# Films with (11-20) faces: ionisation energy, electron affinity and band gap

We calculated the ionisation energy, electron affinity and band gap of 10 films with (11-20) faces. The method was WC. The program was SIESTA. The results are collected in the table below. Keep in mind how the structures were prepared. They were relaxed earlier with PBE.

\begin{tabular}{lrrrrr}
\hline
crystal & crystal structure & film & ionisation energy (eV) & electron affinity (eV) & band gap (eV) \\
\hline
Mg3HgSeS3(11-20) & P3m1 & 4.1 Å & 5.932 & 3.21 & 2.72 \\
AlGa2N3(11-20) & P3m1 & 6.4 Å & 5.731 & 3.90 & 1.83 \\
AlGa2P3(11-20) & P3m1 & 3.9 Å & 5.618 & 3.62 & 2.00 \\
Zn5Te3Se2(11-20) & R3m & 8.5 Å & 5.414 & 3.51 & 1.90 \\
Ga2AsP(11-20) & R3m & 4.0 Å & 5.395 & 3.55 & 1.84 \\
GaAlAs2(11-20) & R3m & 6.1 Å & 5.146 & 4.81 & 0.34 \\
Ga2InAs3(11-20) & P3m1 & 6.3 Å & 4.963 & 4.52 & 0.44 \\
In2SbP(11-20) & P3m1 & 8.9 Å & 4.865 & 3.79 & 1.08 \\
Sn2Pb3SeS4(11-20) & R3m & 4.2 Å & 4.593 & 3.14 & 1.46 \\
SrGa2H2(11-20) & P-3m1 & 4.4 Å & 3.326 & 3.02 & 0.31 \\
\hline
\end{tabular}

Sorting the crystals by electron affinity does not sort them by ionisation energy. No clear link between the two appears here. Which crystal has the largest electron affinity? The answer is GaAlAs2(11-20), with 4.81 eV. The smallest electron affinity is found for SrGa2H2(11-20), with 3.02 eV.